Table of net spin moment per atom, formation energy and volume per atom for crystals that contain arsenic

We calculated the net spin moment per atom, formation energy and volume per atom of 7 crystals that contain arsenic with PBE+U, using VASP, and list them in the following table.

\begin{tabular}{lrrr}
\hline
crystal & net moment per atom (μB) & formation energy (eV/atom) & volume per atom (Å³) \\
\hline
V2MnAs2O10 (Fdd2) & 0.467 & -2.026 & 12.2 \\
GdPd3As2 (C2/m) & 0.399 & -0.782 & 18.3 \\
EuSiAs (Pnma) & 2.334 & -0.533 & 26.5 \\
VAs3O9 (Cc) & 0.000 & -1.785 & 16.6 \\
Ni2BiAsO6 (Cmcm) & 0.000 & -1.525 & 13.3 \\
La3EuPt5As8 (Amm2) & 0.413 & -0.841 & 22.1 \\
Ni4Sn2As2O13 (Imm2) & 0.000 & -1.482 & 11.3 \\
\hline
\end{tabular}

Crystals with a larger volume per atom tend to have a higher formation energy as well. VAs3O9 runs against this trend: its volume per atom is larger than that of Ni4Sn2As2O13 (16.6 Å³ against 11.3 Å³), yet its formation energy is lower (−1.785 eV/atom against −1.482 eV/atom).

EuSiAs has the largest volume per atom (26.5 Å³) and Ni4Sn2As2O13 the smallest volume per atom (11.3 Å³). For the 4 crystals that contain oxygen, the mean volume per atom comes to 13.4 Å³. The other crystals average 22.3 Å³.